# Calculated minimum optical phonon frequency, volume per atom and maximum zone-centre phonon frequency without LO shift of crystals of space group P6_3/mmc

For 6 crystals of space group P6_3/mmc, the minimum optical phonon frequency, volume per atom and maximum zone-centre phonon frequency without LO shift were calculated with PET-MAD-S 1.6 in UPET 0.3.1. The values are collected in the following table. The mean atomic mass follows from the chemical formula, so it does not depend on the calculations.

| crystal | mean atomic mass (u) | min. optical phonon at Γ (cm⁻¹) | volume per atom (Å³) | max. phonon at Γ, no LO shift (cm⁻¹) |
|---|---|---|---|---|
| MgSn3 | 95.11 | −38.7 | 25.462 | 149.56 |
| Ir2N | 132.82 | −52.8 | 11.737 | 238.83 |
| Zr2SnC | 78.29 | 49.2 | 18.160 | 541.52 |
| Nb2SnC | 79.13 | 65.8 | 15.975 | 551.18 |
| Sn2SN2 | 59.50 | −37.5 | 14.914 | 602.30 |
| HfBeSi | 71.86 | 136.0 | 13.905 | 738.41 |

A crystal with a higher mean atomic mass usually has a lower maximum zone-centre phonon frequency without LO shift, with some exceptions. Ir2N and MgSn3 run against this tendency. Ir2N has the higher mean atomic mass of the two (132.82 u and 95.11 u), while its maximum zone-centre phonon frequency without LO shift is higher (238.83 cm⁻¹ and 149.56 cm⁻¹). With 738.41 cm⁻¹, the maximum zone-centre phonon frequency without LO shift of HfBeSi is the highest in the table. That of MgSn3, 149.56 cm⁻¹, is the lowest.

A negative entry among the phonon frequencies marks an imaginary frequency. The corresponding structure cannot be stable in this arrangement.